We calculated the band gaps of 9 crystals that contain iodine at the LAK level with VASP. The values are listed in the table below. Structural relaxation had been carried out with PBEsol before the present calculations. Unlike the other columns, the mean atomic mass is obtained from the formula alone and not from the calculations.

| crystal | structure | mean atomic mass (u) | band gap (eV) |
|---|---|---|---|
| K2Ge2I3Br3 | Cm | 84 | 0.6 |
| Ca2PI | R-3m | 60 | 2.2 |
| Ag2I3 | R-3c | 119 | 0.0 |
| BaLaBiI8 | C2 | 136 | 1.6 |
| CuAuIBr | Pmm2 | 117 | 0.5 |
| In2IBr | C2/m | 109 | 1.3 |
| Ca2AsI | R-3m | 70 | 2.0 |
| Cs2IBrO6 | Cm | 57 | 3.6 |
| Cs2TeI3Br3 | R3m | 113 | 1.8 |

Cs2IBrO6 shows the largest band gap of all entries, 3.6 eV. At the other end of the range lies Ag2I3, with 0.0 eV. There is a general tendency for the band gap to decrease as the mean atomic mass increases. The trend does not hold for BaLaBiI8 and K2Ge2I3Br3. The mean atomic mass is higher for BaLaBiI8 (136 u) than for K2Ge2I3Br3 (84 u), but the band gap of BaLaBiI8, 1.6 eV, is larger than the 0.6 eV of K2Ge2I3Br3.